Volume per atom and band gap across crystals that contain zinc

I ran PBEsol calculations in GPAW for 9 crystals that contain zinc. The table gives their volume per atom and band gap. Mean atomic mass needs no calculation here. The formula alone gives it.

```
crystal                volume per atom (Å³)  band gap (eV)  mean atomic mass (u)
Zn3Cd3Te5Se (P3m1)                   29.825            0.3                104.20
SrZn2SbP (P3m1)                      23.085            0.0                 74.22
ZnHgSiSe2S2 (P-4)                    22.757            1.1                 73.73
MgZn3Cl8 (Immm)                      20.759            2.9                 42.00
NaZnAs (half-Heusler)                20.232            0.0                 54.43
Zn4Te2SeS (P2/m)                     19.724            0.0                 78.47
ZnAg2Sn (Heusler)                    18.193            0.0                 99.96
SrHfZn6Ge3 (P-6)                     17.479            0.0                 79.66
MgZnO2 (Pc)                          11.853            1.9                 30.42
```

Knowing the mean atomic mass of a crystal here tells you little about its volume per atom. The mean volume per atom is 24.102 Å³ for the 3 crystals that contain selenium. It is 18.600 Å³ for all others.

Band gaps calculated with PBEsol are usually smaller than measured ones.